**The maximum atomic spin moment and maximum gap near the Fermi level of arsenic-doped crystals from calculation**

Calculations with r2SCAN in GPAW 26.7.0 gave the maximum atomic spin moment and maximum gap near the Fermi level for 8 arsenic-doped crystals, which are tabulated below.

\begin{tabular}{lrrrr}
\hline
crystal & crystal structure & defect & max. spin moment of an atom (μB) & max. gap near the Fermi level (eV) \\
\hline
GaSe & – & As-doped, sheet, cell of 36 atoms & 0.199 & 1.6 \\
SiGe3O8 & Cmmm & As-doped, cell of 24 atoms & 0.278 & 0.9 \\
SrSe & rock salt & As-doped, cell of 32 atoms & 0.246 & 2.2 \\
ZnCdSe2 & P3m1 & As-doped, cell of 36 atoms & 0.183 & 0.8 \\
HgS & P3\_221 & As-doped, cell of 24 atoms & 0.280 & 0.7 \\
HfSiC2 & P3m1 & As-doped, cell of 32 atoms & 0.102 & 0.5 \\
Ga2TeS2 & I4\_1md & As-doped, cell of 30 atoms & 0.321 & 1.2 \\
CsAgC2 & P4\_2/mmc & As-doped, cell of 32 atoms & 0.185 & 1.8 \\
\hline
\end{tabular}

Within this set of crystals, the maximum gap near the Fermi level showed no clear dependence on the maximum atomic spin moment. Of the crystals listed, As-doped Ga2TeS2 had the largest maximum atomic spin moment (0.321 μB) and As-doped HfSiC2 the smallest (0.102 μB).